The following table holds calculated values. It gives the formation energy, band gap and effective electron mass for 8 crystals that contain sulfur. The calculations used PBEsol in VASP. The mean atomic mass is not a result of the calculations. It follows from the formula of each crystal.

```json
[
  {"crystal": "TiCu2HgS4", "structure": "I-42m", "formation energy (eV/atom)": -0.61, "band gap (eV)": 0.32, "electron mass (mₑ)": 0.64, "mean atomic mass (u)": 62.97},
  {"crystal": "Ag6WGeS8", "structure": "Pm", "formation energy (eV/atom)": -0.24, "band gap (eV)": 0.75, "electron mass (mₑ)": 0.85, "mean atomic mass (u)": 72.51},
  {"crystal": "Bi3AsS3", "structure": "R3m", "formation energy (eV/atom)": -0.08, "band gap (eV)": 1.01, "electron mass (mₑ)": 1.02, "mean atomic mass (u)": 114.01},
  {"crystal": "Mg5ZnHg2Se4S4", "structure": "Imm2", "formation energy (eV/atom)": -0.94, "band gap (eV)": 1.26, "electron mass (mₑ)": 0.14, "mean atomic mass (u)": 64.51},
  {"crystal": "Zn3HgS4", "structure": "P6_3mc", "formation energy (eV/atom)": -0.64, "band gap (eV)": 1.26, "electron mass (mₑ)": 0.13, "mean atomic mass (u)": 65.62},
  {"crystal": "Zn3Cd2S5", "structure": "R3m", "formation energy (eV/atom)": -0.71, "band gap (eV)": 1.35, "electron mass (mₑ)": 0.15, "mean atomic mass (u)": 58.13},
  {"crystal": "CsKS2", "structure": "P-62m", "formation energy (eV/atom)": -0.96, "band gap (eV)": 1.54, "electron mass (mₑ)": 0.53, "mean atomic mass (u)": 59.03},
  {"crystal": "K4Li4Te3S", "structure": "I4mm", "formation energy (eV/atom)": -1.10, "band gap (eV)": 2.46, "electron mass (mₑ)": 0.27, "mean atomic mass (u)": 49.92}
]
```

Among these crystals, the band gap is largest for K4Li4Te3S (2.46 eV). It is smallest for TiCu2HgS4 (0.32 eV). Crystals with a larger band gap mostly have a lower formation energy. Bi3AsS3 and TiCu2HgS4 form an exception. Bi3AsS3 has the larger band gap of the two, with 1.01 eV against 0.32 eV. Its formation energy, however, is higher, with -0.08 eV/atom against -0.61 eV/atom. Measured band gaps are usually larger than those from PBEsol.